The table below lists the band gap and formation energy of 6 crystals that contain niobium, calculated with PBE in Quantum ESPRESSO. The mean atomic mass is determined by the formula of each crystal and is therefore independent of the calculations.

```
crystal     structure  band gap (eV)  formation energy (eV/atom)  mean atomic mass (u)
NaLiNbO2           Cm           0.00                     −1.6659                    31
Nb2O5            Pmm2           1.38                     −2.6127                    38
YNbO4           P-4m2           1.70                     −2.9146                    41
LiNbAgSbO6         R3           1.57                     −1.6911                    43
TiNbSi2Ge2         C2           0.00                     −0.4451                    57
Ta5NbC6          C2/m           0.00                     −0.6551                    89
```

With formation energy values of −1.6659 eV/atom and −1.6911 eV/atom, NaLiNbO2 and LiNbAgSbO6 are almost indistinguishable in this respect, whereas their band gap values, 0.00 eV and 1.57 eV, are clearly distinct. Crystals with a higher formation energy tend to have a smaller band gap, although the trend is not without exceptions. An exception is LiNbAgSbO6. Its formation energy (−1.6911 eV/atom) is higher than that of Nb2O5 (−2.6127 eV/atom), yet its band gap, 1.57 eV, is larger than the 1.38 eV of Nb2O5.

These calculations do not indicate whether each crystal can be produced. Some of the crystals considered exist only on paper.